### Calculated band gap and surface energy, films with (010) faces

The table lists band gap and surface energy for 12 films with (010) faces. I calculated all values with r2SCAN in VASP.

```
crystal       crystal structure    film  band gap (eV)  surface energy (J/m²)
BaSnS2(010)              P2_1/c   6.0 Å           2.48                    0.2
Cd3Se2S(010)             Cmc2_1  11.0 Å           1.66                    0.4
NaNO2(010)                 Imm2   5.4 Å           2.92                    0.4
Na2SeO4(010)               Fddd  12.9 Å           3.98                    0.4
NaHO(010)                P2_1/m   6.8 Å           3.29                    0.5
MgGeP2(010)              Pna2_1   8.2 Å           1.66                    0.7
Al3As2P(010)               Imm2   6.0 Å           0.76                    0.9
Si6GeC(010)                  Cm   3.7 Å           0.82                    1.0
YSc5N6(010)                Cmmm  20.4 Å           0.35                    1.5
Cu4Pd(010)                 I4/m   7.3 Å           0.00                    1.7
ZrMo2N3(010)             Cmc2_1   7.5 Å           0.00                    1.9
TaNbAsP(010)               Imm2   5.1 Å           0.00                    2.7
```

3 crystals contain sodium. Their band gap averages 3.40 eV, against 0.86 eV for the remaining ones. Where the band gap is larger, the surface energy is mostly lower. Compare Na2SeO4(010) and BaSnS2(010). The band gap of Na2SeO4(010) is larger (3.98 eV against 2.48 eV), but its surface energy, 0.4 J/m², is higher than that of BaSnS2(010), 0.2 J/m². I also find NaHO(010) and Cd3Se2S(010) out of line. With 3.29 eV for NaHO(010) and 1.66 eV for Cd3Se2S(010), NaHO(010) has the larger band gap. Its surface energy, 0.5 J/m², is still higher than that of Cd3Se2S(010), 0.4 J/m².